### Crystals of space group C2 compared by minimum direct gaps

Quantum ESPRESSO 7.5 calculations with LDA give the minimum direct gaps of the 16 crystals of space group C2 listed here. The calculations use structures previously relaxed with PBE. The column of mean atomic mass follows directly from each formula.

| crystal | minimum direct gap (eV) | mean atomic mass (u) |
|---|---|---|
| SiCO4 | 6.128 | 17.3 |
| SiO2 | 5.550 | 20.0 |
| YScSi2O7 | 4.688 | 27.5 |
| Si2GeO6 | 4.590 | 25.0 |
| GeCO4 | 3.882 | 24.8 |
| Y2TaNbO8 | 3.869 | 48.3 |
| LaYNb2O8 | 3.743 | 45.1 |
| Sc2TaNbO8 | 3.539 | 41.0 |
| SrZrAl6O12 | 3.203 | 26.6 |
| Li4TaSbO6 | 3.107 | 35.5 |
| Si3Ge3N8 | 2.830 | 29.6 |
| Si2SnCO8 | 2.788 | 26.2 |
| Li4NbSbO6 | 2.460 | 28.2 |
| MgGeSn2N4 | 0.875 | 48.8 |
| Pb6Te3Se2S | 0.461 | 151.3 |
| Ge6Te3Se2S | 0.213 | 84.0 |

A larger minimum direct gap tends to go with a lower mean atomic mass. One departure: Y2TaNbO8 exceeds Si2SnCO8 in minimum direct gap (3.869 eV against 2.788 eV), while its mean atomic mass of 48.3 u is higher than the 26.2 u of Si2SnCO8.

Calculations of this kind cannot confirm that every crystal here can be made. Some exist only on paper.